Table of minimum direct gaps for crystals that contain scandium

For 13 crystals that contain scandium I computed the minimum direct gaps with LDA (VWN). The calculations were carried out in FLEUR, and the table summarizes the results. For the geometries, I used structures relaxed beforehand with a different method, PBEsol. I obtained the mean atomic mass from the chemical formula alone, not from the calculations.

\begin{tabular}{lrr}
\hline
crystal & minimum direct gap (eV) & mean atomic mass (u) \\
\hline
ScPdSb (half-Heusler) & 1.181 & 91 \\
ScAuSi (half-Heusler) & 1.612 & 90 \\
Ba2ScNbO6 (Pmm2) & 1.313 & 51 \\
Sc2BiClO4 (P4/mmm) & 2.405 & 50 \\
ScGa2InN4 (R3m) & 1.581 & 44 \\
ScInO3 (R-3) & 3.372 & 42 \\
ScInO3 (R3c) & 2.832 & 42 \\
ScGaCu2O4 (P-3m1) & 1.534 & 38 \\
ScGaN2 (P3m1) & 2.295 & 36 \\
Sc2GaN3 (Immm) & 1.618 & 34 \\
ScCuF4 (R-3m) & 0.782 & 31 \\
ScN (P6\_3/mmc) & 1.002 & 29 \\
Sc2AlN3 (Immm) & 1.483 & 26 \\
\hline
\end{tabular}

The mean atomic mass and the minimum direct gap show no consistent relation across these crystals. With mean atomic masses of 51 u and 50 u, Ba2ScNbO6 and Sc2BiClO4 are almost alike in this respect. Their minimum direct gaps, however, are distinctly different: 1.313 eV and 2.405 eV.